Crystals that contain scandium: band gaps

This table contains 10 crystals that contain scandium with their band gaps, calculated with revPBE in GPAW. Input structures: relaxed with PBE. Mean atomic masses are obtained from the formulas and are independent of the calculations.

| crystal | band gap (eV) | mean atomic mass (u) |
|---|---|---|
| LaScAl2O6 (P-3m1) | 3.621 | 33.4 |
| ScAlGaInO6 (R3) | 3.144 | 35.2 |
| LaScAl2O6 (P4/mmm) | 1.986 | 33.4 |
| Sc2InN3 (Immm) | 1.207 | 41.1 |
| Sc2BiN3 (Immm) | 0.491 | 56.8 |
| ScZnTlC2 (P-4m2) | 0.000 | 67.7 |
| ScGaPN (I-4m2) | 0.000 | 39.9 |
| ScInBiN (P3m1) | 0.000 | 95.7 |
| Sc2Nb2AgAu (P-1) | 0.000 | 96.8 |
| Sc2Cu3Ru3C2 (P-4m2) | 0.000 | 60.8 |

Mean band gap: 2.917 eV for the 3 crystals that contain oxygen, 0.243 eV for the rest. In most cases, the larger the band gap, the lower the mean atomic mass. The tendency does not hold for Sc2BiN3 compared with ScGaPN. Although Sc2BiN3 has the larger band gap (0.491 eV, against 0.000 eV for ScGaPN), its mean atomic mass of 56.8 u is higher than the 39.9 u of ScGaPN.

Band gaps from revPBE generally underestimate measured values.